Calculated surface energy, band gap, ionisation energy and electron affinity of films that contain aluminium

For each of 10 films that contain aluminium, the table gives surface energy, band gap, ionisation energy and electron affinity. The values come from calculations with PBEsol, carried out in Quantum ESPRESSO 7.5.

```
crystal            crystal structure    film  surface energy (J/m²)  band gap (eV)  ionisation energy (eV)  electron affinity (eV)
AlN(11-20)                  P6_3/mmc  16.5 Å                    2.1            2.1                     4.6                    2.54
ScAlO3(001)                     Pnma   7.4 Å                    1.8            3.7                     6.5                    2.80
AlAgO2(11-20)               P6_3/mmc   7.2 Å                    1.4            1.5                     5.2                    3.74
Sc3Al2N5(110)                 I4/mmm   6.5 Å                    1.2            1.0                     3.7                    2.71
Al5As4P(100)                    Imm2   6.0 Å                    0.9            0.2                     5.4                    5.17
Al2Ga2InP5(100)                I-4m2   7.8 Å                    0.9            1.1                     5.4                    4.31
Al4GaAs2P3(11-20)                R3m   3.9 Å                    0.7            1.9                     5.8                    3.83
AlH3(11-20)                     R-3c  11.0 Å                    0.7            1.9                     6.5                    4.55
Al3In2P5(11-20)                  R3m   4.0 Å                    0.7            2.0                     5.8                    3.78
AlGaIn3As5(11-20)                R3m   6.3 Å                    0.6            0.4                     5.0                    4.70
```

A higher surface energy mostly goes with a smaller electron affinity in this set. Against the trend, Al5As4P(100), although its surface energy (0.9 J/m²) is higher than that of Al4GaAs2P3(11-20) (0.7 J/m²), has an electron affinity of 5.17 eV, which is larger than the 3.83 eV of Al4GaAs2P3(11-20).

Mean surface energy: 0.7 J/m² for the 3 crystals that contain indium, 1.3 J/m² for the rest. Of all entries, AlN(11-20) has the highest surface energy, 2.1 J/m², and AlGaIn3As5(11-20) the lowest surface energy, 0.6 J/m².